## C-axis phonon-limited resistivity at 300 K and minimum optical phonon frequency in a set of crystals that contain tungsten

To get a feel for how such data can be read, we start from a table of 16 crystals that contain tungsten. Their c-axis phonon-limited resistivity at 300 K and minimum optical phonon frequency were calculated with PBEsol in the unnamed code.

\begin{tabular}{lrr}
\hline
crystal & c-axis phonon-limited resistivity at 300 K (μΩ cm) & min. optical phonon at Γ (cm⁻¹) \\
\hline
TiRuWC (P6\_3mc) & 53.19 & 41.5 \\
W2SiC (P-6m2) & 11.66 & 145.0 \\
Ta2W3C5 (P-6m2) & 103.38 & 80.7 \\
Ru2WMo (P4/mmm) & 16.09 & 123.1 \\
TaWMoN3 (P3m1) & 60.93 & 109.4 \\
TaW2 (P-3m1) & 3.90 & 152.5 \\
Ti2InW (P4/mmm) & 37.66 & 122.8 \\
TaW3 (P4\_2/mmc) & 27.92 & 102.5 \\
NbAlWC (P6\_3mc) & 41.38 & 68.7 \\
NbWC (P4/nmm) & 22.36 & 109.7 \\
Hf2WCN2 (P3m1) & 159.94 & 90.6 \\
TiWSi2Ge2 (P4mm) & 24.04 & 132.0 \\
TaRuWC (P-6m2) & 52.02 & 47.9 \\
TaW7 (P-4m2) & 16.37 & 101.3 \\
Nb2W2CN (P4mm) & 33.70 & 125.3 \\
TaWMoAs3 (P3m1) & 17.84 & 111.8 \\
\hline
\end{tabular}

Of all the crystals listed, TaW2 has the highest minimum optical phonon frequency (152.5 cm⁻¹) and TiRuWC the lowest (41.5 cm⁻¹). There is a clear inverse trend between the minimum optical phonon frequency and the c-axis phonon-limited resistivity at 300 K. On the whole, the crystals with a higher minimum optical phonon frequency show a lower c-axis phonon-limited resistivity at 300 K. Not every pair follows the trend, however. Ti2InW has a higher minimum optical phonon frequency than TaW7, with 122.8 cm⁻¹ compared with 101.3 cm⁻¹, but its c-axis phonon-limited resistivity at 300 K of 37.66 μΩ cm is higher than the 16.37 μΩ cm of TaW7. If we separate the crystals that contain ruthenium from the others, we find a mean minimum optical phonon frequency of 70.8 cm⁻¹ for these 3 and 111.7 cm⁻¹ for the remaining ones.